### Computed maximum atomic spin moments for crystals of three elements

Calculations with optB88-vdW in SIESTA 5.4.2 have now been completed for 10 crystals of three elements, and the table presents the resulting maximum atomic spin moments. Unlike the other columns, the mean atomic mass was not calculated but derived from the formula.

| crystal | structure | mean atomic mass (u) | max. spin moment of an atom (μB) |
|---|---|---|---|
| Y2CoAg | P4/mmm | 86 | 0.6 |
| CoCuPt | P3m1 | 106 | 1.8 |
| ReSnSe4 | P2/m | 103 | 0.9 |
| CoPdSi2 | Pmmn | 55 | 0.3 |
| CoAg2Au | Pmm2 | 118 | 1.8 |
| MnBiTe3 | C2/m | 129 | 3.4 |
| Ti2FeS4 | spinel | 40 | 2.8 |
| TiFeCl6 | R3 | 40 | 3.6 |
| FePS3 | C2/m | 37 | 3.3 |
| TiCo2Ni | P4/mmm | 56 | 0.8 |

The values of mean atomic mass and maximum atomic spin moment do not appear to be related in any systematic way here.